The table below lists 15 films that contain nickel. For each crystal it gives the surface energy and net spin moment per atom. All values were calculated with PBE in the unnamed code.

```
crystal             crystal structure    film  surface energy (J/m²)  net moment per atom (μB)
MnAl2Ni(110)                   P4/mmm   4.0 Å                   1.75                      0.82
Fe4Ni(110)                       I4/m  13.5 Å                   2.61                      2.31
MnFeCoNi(110)                    P4mm   6.1 Å                   2.02                      2.19
FeNi2(001)                     I4/mmm  15.9 Å                   2.11                      1.31
Ni3Pt(111)                 Cu3Au type   6.3 Å                   1.78                      0.69
La2NiSnO6(010)                 P2_1/c   5.8 Å                   0.93                      0.20
FeNi(110)                      P4/mmm   3.5 Å                   2.31                      1.82
FeNi3(100)                       Pmmn   6.1 Å                   2.00                      1.23
NiPt(101)                      P4/mmm   4.3 Å                   1.70                      0.59
Ni2Pd(11-20)                    P-3m1   6.6 Å                   1.77                      0.59
Fe3Ni2(010)                      Fmmm   3.8 Å                   2.24                      2.00
CoNi2Pd(010)                     C2/m   5.2 Å                   1.97                      0.93
Mn3Ga2InNi6(10-10)              P-3m1  10.8 Å                   1.67                      1.06
Al3CoNiPt(110)                   C2/m   9.7 Å                   1.56                      0.00
Fe3Co2Ni(11-20)                 P-3m1   8.0 Å                   2.06                      2.13
```

Let us start with the net spin moment per atom. Fe4Ni(110) has the largest net spin moment per atom in the table, at 2.31 μB. Al3CoNiPt(110) has the smallest, at 0.00 μB. The net spin moment per atom and the surface energy tend to move together. Where the net spin moment per atom is larger, the surface energy is usually higher too. A few crystals may not follow this. Here is one exception. The net spin moment per atom of MnFeCoNi(110) is 2.19 μB, and that of FeNi(110) is 1.82 μB. So MnFeCoNi(110) has the larger net spin moment per atom. But the surface energy of MnFeCoNi(110) is lower: 2.02 J/m², compared with 2.31 J/m² for FeNi(110). Now split the table into two groups. 7 crystals contain iron. Their mean net spin moment per atom is 1.86 μB. The remaining crystals have a mean net spin moment per atom of 0.61 μB.